The following table brings together 9 point defects in crystals that contain nitrogen, with change in volume per atom and distance to the site's neighbours for each, as calculated with PET-OMat-S+D3(BJ) in the program UPET.

<table>
<tr><th>crystal</th><th>crystal structure</th><th>defect</th><th>change in volume (%)</th><th>mean distance to neighbours (Å)</th></tr>
<tr><td>AlGaInN3</td><td>Imm2</td><td>Si-doped, cell of 30 atoms</td><td>−3.62</td><td>1.80</td></tr>
<tr><td>AgBC4N4</td><td>P-43m</td><td>As-doped, cell of 40 atoms</td><td>2.93</td><td>1.66</td></tr>
<tr><td>Al5GaN6</td><td>P31m</td><td>16.7% C</td><td>2.96</td><td>1.96</td></tr>
<tr><td>Al2InN3</td><td>P3m1</td><td>Si-doped, cell of 36 atoms</td><td>−0.76</td><td>1.81</td></tr>
<tr><td>NaLiSi2Ge2N6</td><td>Cm</td><td>5.56% C</td><td>0.87</td><td>1.85</td></tr>
<tr><td>Si5GeN8</td><td>Cc</td><td>C-doped, cell of 28 atoms</td><td>1.15</td><td>1.80</td></tr>
<tr><td>Sr6AlGaN6</td><td>P-6</td><td>C-doped, cell of 28 atoms</td><td>0.89</td><td>1.98</td></tr>
<tr><td>Si2N2O</td><td>Cmc2_1</td><td>S-doped, cell of 40 atoms</td><td>1.68</td><td>2.15</td></tr>
<tr><td>YAl3N4</td><td>Cm</td><td>12.5% C</td><td>1.06</td><td>2.02</td></tr>
</table>

The largest distance to the site's neighbours in the table belongs to S-doped Si2N2O, at 2.15 Å, while As-doped AgBC4N4 sits at the other end with 1.66 Å. The distance to the site's neighbours and the change in volume per atom show no clear connection in this table. Si-doped AlGaInN3 and Si-doped Al2InN3 are almost identical in distance to the site's neighbours, at 1.80 Å and 1.81 Å, yet their change in volume per atom differs clearly: −3.62 % against −0.76 %.